### Calculated densities of states near the Fermi level of crystals of space group P4/mmm

We calculated the densities of states near the Fermi level of 11 crystals of space group P4/mmm. The method was PBEsol. The calculations ran in FLEUR MaX-R8.1. These calculations start from structures relaxed with PBE. Unlike the other values, the mean atomic mass is fixed by the formula.

| crystal | DOS within 0.2 eV of the Fermi level (states/eV per atom) | mean atomic mass (u) |
|---|---|---|
| Li2MgSn | 0.3 | 39.2 |
| Sr2TiNbO6 | 0.2 | 41.2 |
| Al4CuRu | 0.4 | 45.4 |
| Al5CuMo2 | 0.1 | 48.8 |
| Mn2GaFeC | 0.9 | 49.5 |
| WGeO4 | 0.5 | 53.4 |
| Rb2Sn2O5 | 0.1 | 54.3 |
| TlH2F | 0.1 | 56.3 |
| TiTaAg2 | 1.0 | 111.1 |
| CdPbSe2 | 0.2 | 119.4 |
| SnSb | 0.6 | 120.2 |

Sort the crystals by mean atomic mass. The density of states near the Fermi level then follows no clear trend. The mean atomic mass of WGeO4 is 53.4 u, close to the 54.3 u of Rb2Sn2O5. Yet the density of states near the Fermi level of WGeO4 is 0.5 states/eV per atom, while that of Rb2Sn2O5 is 0.1 states/eV per atom.